The change in volume per atom, distance to the site's neighbours, density of states near the Fermi level and substitution energy of cadmium-doped crystals

Using VASP, the change in volume per atom, distance to the site's neighbours, density of states near the Fermi level and substitution energy of 6 cadmium-doped crystals were calculated with BEEF-vdW. The results are set out in the table below.

| crystal | crystal structure | defect | change in volume (%) | mean distance to neighbours (Å) | DOS within 0.4 eV of the Fermi level (states/eV per atom) | substitution energy (eV) |
|---|---|---|---|---|---|---|
| Al2Pt | antifluorite | Cd-doped, cell of 24 atoms | 1.9 | 2.713 | 0.394 | 1.30 |
| TiAlCu2 | Heusler | Cd-doped, cell of 32 atoms | 1.3 | 2.708 | 0.483 | 1.00 |
| Fe | fcc | Cd-doped, cell of 27 atoms | 2.1 | 2.635 | 1.145 | 1.22 |
| CoSi2 | fluorite | Cd-doped, cell of 48 atoms | 3.0 | 2.637 | 0.338 | 3.99 |
| AlNi7 | Fm-3m | Cd-doped, cell of 32 atoms | 2.0 | 2.603 | 1.299 | 2.36 |
| AlNi | CsCl type | Cd-doped, cell of 32 atoms | 3.1 | 2.671 | 0.416 | 2.75 |

Crystals with a higher substitution energy mostly have a larger change in volume per atom as well. The tendency has exceptions. One is Cd-doped Al2Pt, which has a higher substitution energy than Cd-doped Fe (1.30 eV against 1.22 eV) but a change in volume per atom of 1.9 %, smaller than the 2.1 % of Cd-doped Fe. Looking down the column for change in volume per atom, we find the largest value for Cd-doped AlNi (3.1 %) and the smallest for Cd-doped TiAlCu2 (1.3 %).

These are neutral defects, and the energies quoted assume that atoms are exchanged with the pure elements.